For this exercise, the formation energy and volume per atom of 11 crystals of space group P-3m1 were calculated with MACE-MPA-0+D3(BJ), using MACE, and collected in the table below. The mean atomic mass needed no calculation of the kind described above, since it followed from the formula alone.

```
crystal     mean atomic mass (u)  formation energy (eV/atom)  volume per atom (Å³)
Al2SeS                      41.2                     -0.7712                23.125
Ba3HfTi2O9                  55.3                     -3.4131                13.427
Y2O3                        45.2                     -3.7447                13.580
Bi4As2Se3                  135.9                     -0.2277                27.675
SnSeS                       76.6                     -0.4743                24.041
ZrSn2S6                     57.9                     -0.9159                21.945
NaAg3C2O6                   38.9                     -1.0880                13.563
Ba3Hf2SnO9                  68.8                     -3.2491                14.514
Sc2InN3                     41.1                     -1.3460                11.682
Sr3SO2                      54.5                     -2.6683                20.063
Al2GaInO6                   33.5                     -2.5487                10.349
```

Reading down the column, we found the highest formation energy for Bi4As2Se3 (-0.2277 eV/atom) and the lowest formation energy for Y2O3 (-3.7447 eV/atom). When the crystals were compared by volume per atom and by formation energy, a larger volume per atom was mostly matched by a higher formation energy. Comparing Y2O3 with Al2GaInO6 gave a counterexample. The volume per atom of Y2O3, 13.580 Å³, was larger than that of Al2GaInO6, 10.349 Å³, whereas its formation energy, -3.7447 eV/atom, was lower than the -2.5487 eV/atom found for Al2GaInO6. Although their volumes per atom were close (13.580 Å³ for Y2O3, 13.563 Å³ for NaAg3C2O6), the formation energies differed clearly: -3.7447 eV/atom against -1.0880 eV/atom.